Volume per atom, basal-plane Drude plasma energy and c-axis product of resistivity and mean free path in a set of crystals of space group P3m1 that contain iridium

The volume per atom, basal-plane Drude plasma energy and c-axis product of resistivity and mean free path tabulated here were calculated for 9 crystals of space group P3m1 that contain iridium. The calculations used PBEsol and were run in VASP.

```json
[
  {"crystal": "AlPtIr", "volume per atom (Å³)": 14.2, "basal-plane Drude plasma energy (eV)": 7.182, "c-axis product of resistivity and mean free path (×10⁻¹⁶ Ω m²)": 37.7},
  {"crystal": "RhIr2Mo", "volume per atom (Å³)": 14.2, "basal-plane Drude plasma energy (eV)": 7.150, "c-axis product of resistivity and mean free path (×10⁻¹⁶ Ω m²)": 8.6},
  {"crystal": "Al2CuIr", "volume per atom (Å³)": 14.1, "basal-plane Drude plasma energy (eV)": 6.719, "c-axis product of resistivity and mean free path (×10⁻¹⁶ Ω m²)": 9.1},
  {"crystal": "CuAgIrRu", "volume per atom (Å³)": 14.0, "basal-plane Drude plasma energy (eV)": 6.710, "c-axis product of resistivity and mean free path (×10⁻¹⁶ Ω m²)": 13.7},
  {"crystal": "NiIr2Ru", "volume per atom (Å³)": 13.1, "basal-plane Drude plasma energy (eV)": 6.870, "c-axis product of resistivity and mean free path (×10⁻¹⁶ Ω m²)": 5.5},
  {"crystal": "CuIr", "volume per atom (Å³)": 13.0, "basal-plane Drude plasma energy (eV)": 6.288, "c-axis product of resistivity and mean free path (×10⁻¹⁶ Ω m²)": 9.1},
  {"crystal": "Al3NiRhIr", "volume per atom (Å³)": 12.9, "basal-plane Drude plasma energy (eV)": 5.192, "c-axis product of resistivity and mean free path (×10⁻¹⁶ Ω m²)": 12.3},
  {"crystal": "Co2RhIr", "volume per atom (Å³)": 12.3, "basal-plane Drude plasma energy (eV)": 6.496, "c-axis product of resistivity and mean free path (×10⁻¹⁶ Ω m²)": 7.2},
  {"crystal": "Al3CoNiIr", "volume per atom (Å³)": 12.3, "basal-plane Drude plasma energy (eV)": 4.828, "c-axis product of resistivity and mean free path (×10⁻¹⁶ Ω m²)": 10.9}
]
```

Taken as a whole, the table suggests that a larger volume per atom usually accompanies a higher basal-plane Drude plasma energy. An exception is Co2RhIr compared with Al3NiRhIr: although the basal-plane Drude plasma energy of Co2RhIr is higher (6.496 eV against 5.192 eV), its volume per atom is smaller (12.3 Å³ against 12.9 Å³). Among the crystals that contain nickel, 3 in all, the mean volume per atom comes to 12.8 Å³, whereas the other entries give a mean of 13.6 Å³.